## Results: band gap, maximum zone-centre phonon frequency without LO shift and minimum optical phonon frequency of crystals that contain hafnium

All 6 crystals that contain hafnium in the table were calculated in VASP with PBEsol, and the band gap, maximum zone-centre phonon frequency without LO shift and minimum optical phonon frequency given are the resulting values.

| crystal | band gap (eV) | max. phonon at Γ, no LO shift (cm⁻¹) | min. optical phonon at Γ (cm⁻¹) |
|---|---|---|---|
| HfTi2O6 (C2) | 3.80 | 972.6 | 52.47 |
| Mg2HfTiO6 (Fm-3m) | 1.19 | 939.3 | -307.42 |
| HfTiPb2O6 (Imm2) | 2.31 | 809.7 | -59.95 |
| Ba3Hf2PbO9 (P4/mmm) | 1.02 | 726.3 | 65.87 |
| Hf2PC (P-3m1) | 0.00 | 542.3 | 130.20 |
| HfAlNi2 (Heusler) | 0.00 | 287.6 | 116.55 |

The mean band gap is 2.43 eV for the 3 crystals that contain titanium and 0.34 eV for all the others. A higher maximum zone-centre phonon frequency without LO shift tends to go with a larger band gap, although not in every case. This does not hold for Mg2HfTiO6 and HfTiPb2O6. The maximum zone-centre phonon frequency without LO shift of Mg2HfTiO6 is higher (939.3 cm⁻¹ against 809.7 cm⁻¹), but its band gap of 1.19 eV is smaller than the 2.31 eV of HfTiPb2O6. A negative entry in this phonon table marks an imaginary frequency, and a structure with one is not stable in the form given.